Each row is one of 11 crystals of space group P-4m2, and the columns give its transverse speed of sound and bulk modulus as calculated with PBEsol using VASP.

```
crystal	transverse speed of sound (km/s)	bulk modulus (GPa)
Hg2TeS	1.23	49
Hg4Se3S	1.35	53
TlCuTe2	1.52	46
Cu2BrCl	1.53	58
LiInSe2	1.74	36
Co2BrN	1.80	99
Zn3HgSe4	1.98	62
ZnSnAs2	2.38	62
La2O3	2.55	98
Li2Ga2SiGe	3.26	60
GaInN2	3.34	158
```

Compare the transverse speed of sound and bulk modulus columns: a higher transverse speed of sound tends to go with a higher bulk modulus. Not every pair follows this. For Li2Ga2SiGe and Co2BrN the transverse speed of sound is 3.26 km/s and 1.80 km/s, and the bulk modulus is 60 GPa and 99 GPa, so Li2Ga2SiGe has the higher transverse speed of sound but the lower bulk modulus. LiInSe2 is another exception: its transverse speed of sound is higher than that of Hg4Se3S (1.74 km/s against 1.35 km/s), yet its bulk modulus is lower (36 GPa against 53 GPa). The bulk modulus ranges from 36 GPa for LiInSe2 up to 158 GPa for GaInN2.